We calculated mean nearest-neighbour distance and work function for 8 films with (100) faces that contain copper. The method was PBEsol. The program was the unnamed code. The results are listed below.

```
crystal            crystal structure                     film  mean nearest-neighbour distance (Å)  work function (eV)
In4CuAg(100)                       –  10 Å, In at the surface                               2.7199                 4.0
CuAuSn(100)                   I4/mmm                    4.1 Å                               2.5880                 4.3
In8Cu3Ag3Pd4(100)                  –  10 Å, Pd at the surface                               2.5871                 4.6
Cu2AgSn(100)                       –   9 Å, Sn at the surface                               2.6453                 4.6
Cs2NbCuSe4(100)                 Fddd                    4.3 Å                               2.6524                 3.6
Al4In8Cu3Ag3(100)                  –  10 Å, Al at the surface                               2.6432                 4.2
NiCu5(100)                      C2/m                   12.2 Å                               2.4798                 5.0
ZrHfCu(100)                     I4mm                    9.5 Å                               2.7494                 3.7
```

Where the work function is larger, the mean nearest-neighbour distance is usually smaller. Cu2AgSn(100) and CuAuSn(100) run against this tendency. The work function of Cu2AgSn(100) is larger, at 4.6 eV against 4.3 eV. Yet its mean nearest-neighbour distance is larger, at 2.6453 Å against 2.5880 Å.